For 12 crystals of four elements we calculated the effective electron mass and effective hole mass with r2SCAN in VASP, and the results are in the table below. All geometries were relaxed with PBEsol beforehand. The mean atomic mass in the table comes straight from the formula, not from the calculations.

| crystal | electron mass (mₑ) | hole mass (mₑ) | mean atomic mass (u) |
|---|---|---|---|
| YSc2Al3N6 (Cm) | 0.367 | 0.5 | 29 |
| Ni4SiGeO8 (F-43m) | 1.029 | 1.5 | 33 |
| BaMo2Se2O11 (Cmc2_1) | 2.170 | 3.7 | 41 |
| AlCuW2O8 (C2/c) | 1.574 | 2.7 | 49 |
| LaAl2BiO6 (R3) | 0.365 | 2.0 | 50 |
| ZrHf2SiO8 (I-4m2) | 0.612 | 2.8 | 50 |
| Al3InAs2P2 (R3m) | 0.337 | 0.3 | 51 |
| AlGa2In2P5 (Cm) | 0.341 | 0.3 | 55 |
| AlBSbAs (R3m) | 0.329 | 0.2 | 59 |
| CoAgAsCl (R3m) | 0.503 | 3.3 | 69 |
| Ba2HfPbO6 (P4/mmm) | 0.214 | 0.6 | 76 |
| Cs2TiAg2Se4 (P4_2/mcm) | 0.917 | 0.5 | 94 |

On the whole, the effective electron mass and the effective hole mass go up together: a larger effective electron mass tends to come with a larger effective hole mass. The trend breaks for Cs2TiAg2Se4 and LaAl2BiO6. Cs2TiAg2Se4 has an effective electron mass of 0.917 mₑ and LaAl2BiO6 one of 0.365 mₑ, yet the effective hole mass is 0.5 mₑ for Cs2TiAg2Se4 and 2.0 mₑ for LaAl2BiO6, so smaller for Cs2TiAg2Se4. Averaged over the 6 crystals that contain oxygen, the effective hole mass is 2.2 mₑ. For the rest it is 0.8 mₑ.